Crystals that contain manganese: volume per atom and Debye temperature

Below you will find 21 crystals that contain manganese with their volume per atom and Debye temperature, all of them computed with PET-OMat-S in UPET.

```
crystal     structure  volume per atom (Å³)  elastic Debye temperature (K)
Eu2MnCrBi4       Imm2                28.976                          170.9
Ca2Mn2N        P4/mmm                19.295                          342.7
MnZnPd2          Pmmm                14.769                          298.9
MnZnF6          Fm-3m                14.510                          437.4
Ta2MnFe        P4/mmm                14.335                          343.4
Hf2MnZnO6          R3                12.188                          346.4
Y2TiMnO6       P2_1/m                12.019                          531.5
MnFeNi5Pd        Pmm2                11.807                          450.5
MnNi2          I4/mmm                11.667                          401.8
MnCo2Ni4Pd       Pmm2                11.616                          432.9
MnGaCo2       Heusler                11.518                          500.4
MnFe4Co3           Pm                11.483                          472.1
Mn2FeCo       Heusler                11.247                          501.9
MnFe2           P-3m1                11.162                          451.1
MnFeNi6        P4/mmm                11.151                          487.2
MnFeCo2Ni4       C2/m                11.112                          473.3
MnCoNi6        P4/mmm                11.073                          480.8
MnCo4Ni3        P-4m2                11.050                          473.1
Mn2P           I4/mcm                11.024                          476.1
MnNi4          I4/mmm                10.801                          481.0
Mn2CrCo          Pmm2                10.756                          515.1
```

The volume per atom ranges from 10.756 Å³ for Mn2CrCo to 28.976 Å³ for Eu2MnCrBi4. The volume per atom and the Debye temperature mostly move in opposite directions here: when the volume per atom is larger, the Debye temperature tends to be lower. This does not hold for Y2TiMnO6 and MnCo4Ni3. Although Y2TiMnO6 has a larger volume per atom, 12.019 Å³ against 11.050 Å³, its Debye temperature of 531.5 K is higher than the 473.1 K of MnCo4Ni3. Of MnGaCo2 and MnFeCo2Ni4, MnGaCo2 has the larger volume per atom, 11.518 Å³ to 11.112 Å³, and still its Debye temperature (500.4 K) is higher than that of MnFeCo2Ni4 (473.3 K). So this pair breaks the tendency too. Some of these crystals exist only on paper, and calculations like these don't show which of them can actually be made.